Here we turn to 13 crystals of space group R-3c, whose volume per atom and density were calculated with r2SCAN. All calculations were made in the unnamed code, and the table below sets out the results.

<table>
<tr><th>crystal</th><th>volume per atom (Å³)</th><th>density (g/cm³)</th></tr>
<tr><td>TaAgO3</td><td>12.120</td><td>9.229</td></tr>
<tr><td>CuPd2Sn3</td><td>19.690</td><td>8.891</td></tr>
<tr><td>LaAl7Au3</td><td>18.504</td><td>7.495</td></tr>
<tr><td>Zr3C2</td><td>15.485</td><td>6.385</td></tr>
<tr><td>Zr3C</td><td>19.068</td><td>6.220</td></tr>
<tr><td>InF3</td><td>14.787</td><td>4.824</td></tr>
<tr><td>NiCO3</td><td>8.917</td><td>4.421</td></tr>
<tr><td>NbAl5</td><td>16.054</td><td>3.927</td></tr>
<tr><td>ScBO3</td><td>10.015</td><td>3.441</td></tr>
<tr><td>Al2S3</td><td>17.242</td><td>2.892</td></tr>
<tr><td>ScBS3</td><td>19.234</td><td>2.624</td></tr>
<tr><td>Na2Cl3</td><td>24.236</td><td>2.087</td></tr>
<tr><td>Na2H3</td><td>13.505</td><td>1.205</td></tr>
</table>

Between the density and the volume per atom no clear relation can be seen in this table. Throughout, density is taken as the mean atomic mass over the volume per atom. In units of u and Å³, this ratio times 1.6605 is the density in g/cm³. It is useful to split the table. The 3 crystals that contain oxygen average 10.351 Å³ in volume per atom, while the others average 17.780 Å³.